Exercise: comparing shear modulus, transverse speed of sound, density and mean nearest-neighbour distance across crystals of space group P-4m2

The table below lists the shear modulus, transverse speed of sound, density and mean nearest-neighbour distance of 13 crystals of space group P-4m2, all calculated with SevenNet-l3i5 in SevenNet 0.13.0.

<table>
<tr><th>crystal</th><th>shear modulus (GPa)</th><th>transverse speed of sound (km/s)</th><th>density (g/cm³)</th><th>mean nearest-neighbour distance (Å)</th></tr>
<tr><td>GaInBi2</td><td>9.78</td><td>1.195</td><td>6.844</td><td>2.835</td></tr>
<tr><td>TiAlSb2</td><td>9.24</td><td>1.471</td><td>4.271</td><td>2.709</td></tr>
<tr><td>TiAlAs2</td><td>13.02</td><td>1.843</td><td>3.835</td><td>2.500</td></tr>
<tr><td>In3AgP2Te2</td><td>18.61</td><td>1.886</td><td>5.234</td><td>2.682</td></tr>
<tr><td>Fe3Ni3Pt2</td><td>50.73</td><td>2.024</td><td>12.384</td><td>2.579</td></tr>
<tr><td>Lu2O3</td><td>43.44</td><td>2.200</td><td>8.978</td><td>2.216</td></tr>
<tr><td>In2AsP</td><td>26.60</td><td>2.314</td><td>4.968</td><td>2.617</td></tr>
<tr><td>MnCoNi3Pt3</td><td>84.86</td><td>2.467</td><td>13.940</td><td>2.582</td></tr>
<tr><td>Si3Sn</td><td>33.19</td><td>3.072</td><td>3.516</td><td>2.453</td></tr>
<tr><td>TiAlP2</td><td>24.85</td><td>3.078</td><td>2.623</td><td>2.409</td></tr>
<tr><td>Al4AsP3</td><td>39.09</td><td>3.822</td><td>2.675</td><td>2.391</td></tr>
<tr><td>Hf3Ti5N8</td><td>130.67</td><td>3.861</td><td>8.765</td><td>2.160</td></tr>
<tr><td>TiAlN2</td><td>68.34</td><td>4.292</td><td>3.710</td><td>1.936</td></tr>
</table>

If we order the crystals by transverse speed of sound, the shear modulus mostly increases along the list as well. Not every pair follows this. Although TiAlP2 has a higher transverse speed of sound than Fe3Ni3Pt2 (3.078 km/s against 2.024 km/s), its shear modulus is lower (24.85 GPa against 50.73 GPa).